# Point defects in crystals that contain hafnium: calculated defect formation energy, maximum shift of a host atom, gap between filled and empty levels and outward shift of the neighbours

The following values of defect formation energy, maximum shift of a host atom, gap between filled and empty levels and outward shift of the neighbours were obtained from PBEsol calculations in VASP for 7 point defects in crystals that contain hafnium.

```
crystal    crystal structure                                             defect  defect formation energy (eV)  max. shift of a host atom (Å)  gap between filled and empty levels (eV)  mean outward shift of neighbours (Å)
ZrHf3O8                P-4m2  Zr-on-Hf antisite (site 1 of 2), cell of 48 atoms                           0.3                           0.02                                      4.28                                 0.018
HfTiO4                  P2_1                Hf-on-Ti antisite, cell of 24 atoms                          -1.6                           0.15                                      2.84                                 0.058
ZrHfTi2O8                I-4          O vacancy (site 1 of 2), cell of 23 atoms                           5.6                           0.19                                      0.48                                -0.145
Ba2Hf7O16                R-3         Hf vacancy (6-fold site), cell of 24 atoms                          18.7                           0.24                                      0.00                                 0.210
HfNb2O6             P4_2/mnm                       Nb vacancy, cell of 35 atoms                           2.1                           0.27                                      0.00                                 0.134
Zr2HfSiO8                I-4         Zr vacancy (4-fold site), cell of 23 atoms                          16.4                           0.29                                      0.07                                 0.045
HfTi3O8                 P2/m         Ti vacancy (site 1 of 2), cell of 23 atoms                          14.2                           0.86                                      0.00                                 0.294
```

- The outward shift of the neighbours ranges from -0.145 Å for the O vacancy in ZrHfTi2O8 to 0.294 Å for the Ti vacancy in HfTi3O8.
- As a general tendency, the gap between filled and empty levels is smaller where the outward shift of the neighbours is larger.
- An exception is found in the Zr-on-Hf antisite in ZrHf3O8 and the O vacancy in ZrHfTi2O8: although the outward shift of the neighbours of the Zr-on-Hf antisite in ZrHf3O8 is larger (0.018 Å against -0.145 Å), its gap between filled and empty levels is larger than that of the O vacancy in ZrHfTi2O8 (4.28 eV against 0.48 eV).
- Separating the 3 crystals that contain zirconium from the rest gives a mean outward shift of the neighbours of -0.027 Å for the former and 0.174 Å for the latter.

All defects considered are neutral. Their energies are given for atoms exchanged with the pure elements.